# Crystals that contain tin compared by formation energy, elastic constant C13 and elastic constant C33

The table lists the formation energy, elastic constant C13 and elastic constant C33 of 8 crystals that contain tin, calculated with PET-OMat-S in UPET.

| crystal | structure | formation energy (eV/atom) | C13 (GPa) | C33 (GPa) |
|---|---|---|---|---|
| CuSn | NiAs type | -0.02 | 48.54 | 90 |
| CuPd2Sn | P-6m2 | -0.18 | 90.42 | 188 |
| Au3Pd3Sn2 | R-3m | -0.26 | 81.66 | 100 |
| InPdSn | P3m1 | -0.29 | 31.98 | 151 |
| Sc2Ag2Sn | P4/mbm | -0.36 | 59.03 | 112 |
| CaCdSn2 | P4/mmm | -0.39 | 25.64 | 60 |
| NdSn2Pb | P4/mmm | -0.45 | 45.71 | 61 |
| Rb2CdSnI6 | P4/m | -1.04 | 11.08 | 34 |

Of all entries, CuSn reaches the highest formation energy (-0.02 eV/atom), while Rb2CdSnI6 stays at the lowest (-1.04 eV/atom). A higher elastic constant C13 tends to go with a higher formation energy. Compare Au3Pd3Sn2 with CuSn: Au3Pd3Sn2 has the higher elastic constant C13 (81.66 GPa versus 48.54 GPa) but the lower formation energy (-0.26 eV/atom versus -0.02 eV/atom).